## Crystals of space group I-4m2 that contain tin: maximum zone-centre phonon frequency without LO shift and formation energy

Here we look at 11 crystals of space group I-4m2 that contain tin. Their maximum zone-centre phonon frequency without LO shift and formation energy were calculated with PBEsol in the unnamed plane-wave code and are given in the table. Note for the mean atomic mass: it comes from the formula alone, not from the calculations.

```
crystal,"max. phonon at Γ, no LO shift (cm⁻¹)",mean atomic mass (u),formation energy (eV/atom)
GeSn,157,95.7,0.10
CuAg2Sn,167,99.5,0.04
Sn4Pb,175,136.4,0.08
CaCoNiSn2,244,79.0,-0.29
Ge4Sn,267,81.8,0.04
Si2Ge3Sn,381,65.5,0.06
Si2Ge2SnC,513,55.4,0.40
Si2GeSnC2,607,45.3,0.44
TiSnO4,760,38.4,-2.36
Hf2SiSnO8,934,52.6,-2.78
SiGeSn2O8,946,38.8,-1.87
```

The maximum zone-centre phonon frequency without LO shift and the mean atomic mass mostly move in opposite directions here. Not every pair fits. Sn4Pb has a maximum zone-centre phonon frequency without LO shift of 175 cm⁻¹ and GeSn one of 157 cm⁻¹, so the maximum zone-centre phonon frequency without LO shift of Sn4Pb is higher, but the mean atomic mass of Sn4Pb is higher: 136.4 u, compared with 95.7 u for GeSn. The maximum zone-centre phonon frequency without LO shift spans from 157 cm⁻¹ for GeSn to 946 cm⁻¹ for SiGeSn2O8.